# Crystals of space group C2/m, calculated density, minimum optical phonon frequency, electronic permittivity and static permittivity

The table lists density, minimum optical phonon frequency, electronic permittivity and static permittivity for 8 crystals of space group C2/m, calculated with r2SCAN in the unnamed code.

```
crystal     density (g/cm³)  min. optical phonon at Γ (cm⁻¹)  electronic relative permittivity  static relative permittivity
Al2Ga2SnO8             5.05                              132                               3.3                           9.0
Mg2ZnC3N6              3.01                              135                               3.6                          10.8
MgZnO2                 5.31                              130                               3.8                          15.5
Sr4SnPbO8              6.15                              -54                               3.9                          37.6
Lu2O3                 10.21                               51                               4.2                          30.5
TiSi3O8                4.28                              144                               4.2                          22.9
MoPb2O5                7.01                               35                               4.4                          20.1
CrPb2O5                6.98                               40                               4.9                          25.1
```

A higher density tends to go with a lower minimum optical phonon frequency, with some exceptions. Lu2O3 is an exception: its density is higher than that of Sr4SnPbO8 (10.21 g/cm³ against 6.15 g/cm³), yet its minimum optical phonon frequency is higher (51 cm⁻¹ against -54 cm⁻¹). Negative frequencies in this table denote imaginary frequencies. They indicate that the structure is not stable in this form.